For 7 crystals of space group Cmmm, the density and volume per atom given here come from PW91 calculations run in GPAW. Mean atomic masses are taken from the formulas, not from the calculations.

```
crystal,density (g/cm³),volume per atom (Å³),mean atomic mass (u)
YSc2F9,2.691,17.985,29
Sc2BiF9,3.427,18.971,39
Na2YTe2F,3.935,28.769,68
LiZn,4.077,14.726,36
TiSi,4.305,14.649,38
ZrSiO4,4.828,10.508,31
HfSiO4,7.164,10.453,45
```

Na2YTe2F has the largest volume per atom in the table (28.769 Å³), and HfSiO4 has the smallest volume per atom (10.453 Å³). The density tends to run against the volume per atom: a larger volume per atom usually comes with a lower density. Compare Na2YTe2F with YSc2F9: the volume per atom is 28.769 Å³ against 17.985 Å³, while the density is 3.935 g/cm³ against 2.691 g/cm³, so the density of Na2YTe2F is higher despite its larger volume per atom. Despite its larger volume per atom, Na2YTe2F has the higher density. The reason is the mean atomic mass: 68 u for Na2YTe2F against 29 u for YSc2F9. Density is that mass divided by the volume per atom. A close volume per atom, 10.508 Å³ against 10.453 Å³, does not give ZrSiO4 and HfSiO4 a close density, which is 4.828 g/cm³ against 7.164 g/cm³.